**Crystals of space group P4/mmm compared by volumes per atom**

Calculations with PBE in the unnamed code supplied the volumes per atom for the 10 crystals of space group P4/mmm listed here. No calculation was needed for the mean atomic mass, which is fixed by the composition of each crystal.

```json
[
  {"crystal": "AgPtBr5", "mean atomic mass (u)": 100.4, "volume per atom (Å³)": 28.9},
  {"crystal": "La2AsN", "mean atomic mass (u)": 91.7, "volume per atom (Å³)": 24.7},
  {"crystal": "Na2V2Te3", "mean atomic mass (u)": 75.8, "volume per atom (Å³)": 28.5},
  {"crystal": "ZnTlO2", "mean atomic mass (u)": 75.4, "volume per atom (Å³)": 14.3},
  {"crystal": "Y3F", "mean atomic mass (u)": 71.4, "volume per atom (Å³)": 27.4},
  {"crystal": "Mg3HfCu", "mean atomic mass (u)": 63.0, "volume per atom (Å³)": 22.1},
  {"crystal": "Sr2SO", "mean atomic mass (u)": 55.8, "volume per atom (Å³)": 23.3},
  {"crystal": "Mg5ZnS6", "mean atomic mass (u)": 31.6, "volume per atom (Å³)": 17.7},
  {"crystal": "ZnH2", "mean atomic mass (u)": 22.5, "volume per atom (Å³)": 9.0},
  {"crystal": "MgZrH5", "mean atomic mass (u)": 17.2, "volume per atom (Å³)": 7.8}
]
```

Of all the entries, AgPtBr5 shows the largest volume per atom and MgZrH5 the smallest: 28.9 Å³ against 7.8 Å³. There is a general tendency for the volume per atom to be larger where the mean atomic mass is higher.

The tendency does not hold everywhere. For ZnTlO2, the mean atomic mass is 75.4 u, above the 55.8 u of Sr2SO, but the volume per atom of ZnTlO2, 14.3 Å³, is smaller than that of Sr2SO, 23.3 Å³. For the 3 members of the table that contain zinc, the mean volume per atom comes to 13.7 Å³. The other crystals reach a mean of 23.2 Å³.